Listed below are 16 point defects in crystals that contain germanium with their maximum shift of a host atom and defect formation energy, each worked out in SevenNet with SevenNet-l3i5.

```
crystal,crystal structure,defect,max. shift of a host atom (Å),defect formation energy (eV)
ZrGe5N8,R-3m,"N interstitial, cell of 29 atoms",0.48,2.139
Si7Ge,P-4m2,"Ge interstitial, −3% biaxial strain in the (001) plane, cell of 33 atoms",1.32,3.395
Ge2N2O,Cmc2_1,"O vacancy, cell of 29 atoms",0.33,3.348
GeSn3O8,Pmm2,"Sn vacancy (site 6 of 6), cell of 23 atoms",0.47,11.393
Si6GeSn2C7,P3m1,"Si vacancy (site 1 of 6), cell of 47 atoms",0.39,6.014
Si3Ge3N8,P-6,"N vacancy (next to 3 Ge), cell of 27 atoms",0.18,1.672
In2Ge2O7,Fd-3m,"In-on-Ge antisite, cell of 44 atoms",0.27,2.018
SiGe,Pmc2_1,"Si vacancy (next to 2 Ge and 2 Si), cell of 23 atoms",2.00,1.702
ZrHfGe2O8,I-4,"Hf-on-Ge antisite (site 1 of 2), cell of 24 atoms",0.18,-5.113
Si5Ge,C2/m,"Si vacancy (site 3 of 5), cell of 23 atoms",0.83,2.579
Ga4GeO8,C2/m,"Ga vacancy (6-fold site), cell of 25 atoms",0.26,9.542
Ge2Sn2Se3S,R3m,"S-on-Sn antisite (next to 3 Se), cell of 32 atoms",0.36,1.668
Si5Ge3,P3m1,"Si vacancy (site 5 of 5), cell of 31 atoms",2.08,1.847
Si2GeO6,C2,"Ge vacancy, cell of 35 atoms",0.10,12.134
SiGe5N8,I-4,"N vacancy (next to 3 Ge), cell of 27 atoms",0.18,1.634
Si2GeN4,P2_1/m,"Cu interstitial, cell of 29 atoms",0.17,2.186
```

The defect formation energy ranges from -5.113 eV for the Hf-on-Ge antisite in ZrHfGe2O8 up to 12.134 eV for the Ge vacancy in Si2GeO6. Sorting by defect formation energy leaves the maximum shift of a host atom scattered without a clear pattern.

All defects here are neutral. Their energies refer to atoms exchanged with the pure elements.